We calculated the work function and net spin moment per atom of 11 films with (0001) faces with LDA, using SIESTA, and collected the results in the table below. The geometries were taken from an earlier relaxation with PBEsol.

| crystal | crystal structure | film | work function (eV) | net moment per atom (μB) |
|---|---|---|---|---|
| VGe2(0001) | P6_222 | 10.9 Å | 4.4 | 0.2 |
| Fe2O3(0001) | R-3c | 6.6 Å | 4.5 | 0.9 |
| Mn3Sn(0001) | P6_3/mmc | 6.4 Å | 4.5 | 1.2 |
| NiAgAu(0001) | – | 14 Å, Ni at the surface | 4.7 | 0.2 |
| CoRu(0001) | – | 9 Å, Co at the surface | 4.7 | 0.7 |
| Co(0001) | – | 10 Å, Co at the surface | 5.2 | 1.6 |
| CoNi3(0001) | P6_3/mmc | 6.0 Å | 5.3 | 1.0 |
| Co3Rh2(0001) | – | 10 Å, Rh at the surface | 5.6 | 1.1 |
| Co3Ir2(0001) | – | 10 Å, Ir at the surface | 5.7 | 1.0 |
| NiPt2(0001) | – | 13 Å, Pt at the surface | 5.9 | 0.5 |
| TiNiO3(0001) | R-3 | 13.6 Å | 7.0 | 0.4 |

The 5 crystals that contain cobalt had a mean net spin moment per atom of 1.1 μB, compared with 0.6 μB for the others. The values gave no indication of a clear link between the work function and the net spin moment per atom.